## Table of distance to the site's neighbours and change in volume per atom: nitrogen-doped crystals

We calculated the distance to the site's neighbours and change in volume per atom of 11 nitrogen-doped crystals with PBEsol, using the unnamed plane-wave code. The results are collected in the table.

\begin{tabular}{lrrrr}
\hline
crystal & crystal structure & defect & mean distance to neighbours (Å) & change in volume (\%) \\
\hline
BiSeO & I4/mmm & N-doped, cell of 30 atoms & 2.287 & 0.65 \\
CdGeP2 & I-42d & N-doped, cell of 32 atoms & 2.132 & -3.15 \\
MgO & rock salt & N-doped, cell of 32 atoms & 2.129 & 0.97 \\
ZnS & zinc blende & N-doped, cell of 32 atoms & 1.944 & -3.29 \\
ZnGa2S4 & I-4 & N-doped, cell of 35 atoms & 1.927 & -1.81 \\
MoO3 & P2\_1/c & N-doped, cell of 32 atoms & 1.800 & 0.87 \\
Ba2LaRuO6 & P-1 & N-doped, cell of 40 atoms & 1.687 & 0.25 \\
ScInCu2O4 & C2/m & N-doped, −0.75\% biaxial strain in the (001) plane, cell of 32 atoms & 1.775 & 0.20 \\
AuO & P2\_1/c & N-doped, cell of 32 atoms & 1.953 & 0.25 \\
Mg2CdO3 & P-3m1 & N-doped, cell of 24 atoms & 2.231 & 0.68 \\
Mg3Zn2HgO6 & C2 & N-doped, cell of 36 atoms & 2.023 & 0.25 \\
\hline
\end{tabular}

In this table, the distance to the site's neighbours and the change in volume per atom show no clear relation.